Computed mean nearest-neighbour distance and surface energy of films with (001) faces

For 13 films with (001) faces, mean nearest-neighbour distance and surface energy were calculated with PBEsol in GPAW 26.7.0 and are tabulated below.

\begin{tabular}{lrrrr}
\hline
crystal & crystal structure & film & mean nearest-neighbour distance (Å) & surface energy (J/m²) \\
\hline
SnTe(001) & rock salt & 15.7 Å & 3.0223 & 0.252 \\
ScBi(001) & rock salt & 5.9 Å & 2.9616 & 0.559 \\
AuSn4(001) & Ccce & 12.9 Å & 2.7771 & 0.622 \\
GeSb(001) & rock salt & 11.4 Å & 2.7394 & 0.394 \\
PtBi2(001) & Pa-3 & 13.4 Å & 2.7280 & 0.663 \\
Ga(001) & Cmce & 6.7 Å & 2.6939 & 0.573 \\
Si(001) & I4\_1/amd & 6.6 Å & 2.4184 & 1.125 \\
CoPtSiGe(001) & P2\_1 & 5.5 Å & 2.3681 & 1.145 \\
NiRuSiGe(001) & P2\_1 & 13.9 Å & 2.3634 & 2.250 \\
BaMoS4(001) & I4\_1/a & 12.2 Å & 2.3451 & 0.176 \\
YNbO4(001) & P2/c & 10.5 Å & 1.9310 & 1.030 \\
YB12(001) & Fm-3m & 7.5 Å & 1.7495 & 3.979 \\
SiN2(001) & Pa-3 & 11.1 Å & 1.5940 & 2.513 \\
\hline
\end{tabular}

Extremes of surface energy: YB12(001) at 3.979 J/m² and BaMoS4(001) at 0.176 J/m². Surface energy and mean nearest-neighbour distance tend to move in opposite directions across the table. AuSn4(001) and BaMoS4(001) run against this trend. The surface energy of AuSn4(001) is higher (0.622 J/m² against 0.176 J/m²), but its mean nearest-neighbour distance is larger (2.7771 Å against 2.3451 Å).